Listed are 12 crystals of space group Imm2 together with their densities. The numbers come from calculations with PBEsol, run in VASP. The mean atomic mass in the table is taken from the formula, not from the calculations.

| crystal | mean atomic mass (u) | density (g/cm³) |
|---|---|---|
| TiW3N2 | 104.57 | 14.72 |
| YHf3 | 156.09 | 11.18 |
| CuAuSn2 | 124.48 | 10.11 |
| Cd2WC2 | 86.54 | 7.82 |
| Al2Ga3Sb4As | 82.51 | 4.97 |
| YScBN3 | 31.12 | 4.46 |
| Si9Sn5 | 60.45 | 4.09 |
| Mg2ZnBe2O5 | 21.20 | 3.67 |
| AlGaBP3 | 33.41 | 3.24 |
| Al3Ga2P5 | 37.53 | 3.06 |
| Al5P4N | 27.28 | 2.52 |
| Mg3Sc | 29.47 | 2.14 |

Crystals with a higher mean atomic mass tend to have a higher density as well, though the trend has exceptions. There are exceptions, Al3Ga2P5 among them. Its mean atomic mass (37.53 u) is higher than that of YScBN3 (31.12 u), while its density (3.06 g/cm³) is lower than that of YScBN3 (4.46 g/cm³).

Al3Ga2P5 is the less dense of the two even though its atoms are heavier than those of YScBN3. The reason is that they take up more room, 20.34 Å³ per atom against 11.60 Å³, and density is mean atomic mass divided by volume per atom. For the 3 entries that contain phosphorus, the density averages 2.94 g/cm³. For all other entries the average is 7.02 g/cm³.